The density, maximum zone-centre phonon frequency without LO shift and mean nearest-neighbour distance of 11 crystals that contain tantalum are shown below. They were computed with VASP at the LDA level.

\begin{tabular}{lrrrr}
\hline
crystal & structure & density (g/cm³) & max. phonon at Γ, no LO shift (cm⁻¹) & mean nearest-neighbour distance (Å) \\
\hline
TaNbB2O8 & I-4m2 & 6.759 & 1007.9 & 1.5548 \\
BaNaZrTaO6 & F-43m & 6.587 & 894.2 & 2.1664 \\
Ba2TaAlO6 & Fm-3m & 7.776 & 790.4 & 2.1269 \\
LuTaO4 & P-4m2 & 10.999 & 690.8 & 2.0613 \\
YTaO4 & P-4m2 & 8.423 & 682.2 & 2.0921 \\
NaTaO3 & cubic perovskite & 6.920 & 613.1 & 2.1250 \\
NaTaSeS & P-6m2 & 7.237 & 386.8 & 2.5880 \\
TaAl2W & P4/mmm & 11.258 & 332.2 & 2.7382 \\
ZrTaAl2 & P4/mmm & 7.910 & 317.0 & 2.8525 \\
TiTa & Cmmm & 11.495 & 167.0 & 2.7778 \\
TaRu & CsCl type & 15.373 & 143.6 & 2.7047 \\
\hline
\end{tabular}

Most crystals with a higher density show a lower maximum zone-centre phonon frequency without LO shift. LuTaO4 and NaTaSeS are an exception. LuTaO4 has the higher density (10.999 g/cm³ against 7.237 g/cm³). Yet its maximum zone-centre phonon frequency without LO shift is higher, at 690.8 cm⁻¹ against 386.8 cm⁻¹. Ba2TaAlO6 and ZrTaAl2 show how the maximum zone-centre phonon frequency without LO shift can differ at a similar density. The density is 7.776 g/cm³ and 7.910 g/cm³. The maximum zone-centre phonon frequency without LO shift is 790.4 cm⁻¹ and 317.0 cm⁻¹.